Films that contain zirconium: surface energy and minimum direct gap

We report the surface energy and minimum direct gap of 11 films that contain zirconium. The values were obtained from PBE calculations in VASP.

```
crystal            crystal structure    film  surface energy (J/m²)  minimum direct gap (eV)
Zr2NiPtSn2(11-20)                R3m   4.4 Å                   1.57                     0.31
Sr2ZrHfO6(100)                  I4/m   8.7 Å                   1.12                     3.65
ZrHfO4(010)                     Cmmm  13.8 Å                   0.85                     3.56
ZrO2(001)                   P4_2/mnm   8.2 Å                   1.76                     3.03
ZrHf2TiO8(010)                  Cmm2  10.2 Å                   0.92                     1.64
ZrHfS4(100)                    I-4m2  10.1 Å                   0.23                     1.49
ZrHf3O8(010)                    Immm   6.9 Å                   0.75                     3.98
ZrSO(100)                     P4/nmm   3.6 Å                   0.29                     2.26
SrZrO3(001)                     Pnma   8.7 Å                   1.09                     3.53
ZrTiO4(100)                     C2/m  15.6 Å                   0.78                     2.61
ZrSnSe4(110)                    Imma   8.2 Å                   0.22                     0.40
```

We find no clear link between the minimum direct gap and the surface energy in this set.